### Crystals of three elements: band gap and effective hole mass

Here we look at 14 crystals of three elements. For each of them the table gives the band gap and effective hole mass, calculated with WC in Elk. The crystal structures were relaxed beforehand with PBE, a different method from the one used for these values.

```
crystal	structure	band gap (eV)	hole mass (mₑ)
Na4BrCl3	I4/mmm	4.6	1.29
Li3SI	R3	3.4	0.75
NaLiS	half-Heusler	2.9	0.87
YAlO3	cubic perovskite	2.8	0.74
K3SI	R3	1.8	1.70
ScInN2	R-3m	1.8	0.41
Al4As3P	P-43m	1.3	0.24
Al4AsP3	P-43m	1.2	0.30
Sc2InN3	P-3m1	1.0	0.41
Al2CS	R3m	0.8	0.47
Sc2GaN3	P-3m1	0.8	0.61
LiInTe2	P-4m2	0.7	0.29
Sc2AlN3	P-3m1	0.4	0.43
Zn2TeSe	P3m1	0.3	0.16
```

- Crystals with a larger band gap tend to have a larger effective hole mass as well.
- We should not read too much into this tendency. For Al4As3P the band gap is 1.3 eV and for Sc2AlN3 it is 0.4 eV, so Al4As3P has the larger band gap. Its effective hole mass, however, is smaller, at 0.24 mₑ against 0.43 mₑ.
- The effective hole mass of K3SI, 1.70 mₑ, is the largest in the table, while that of Zn2TeSe, 0.16 mₑ, is the smallest.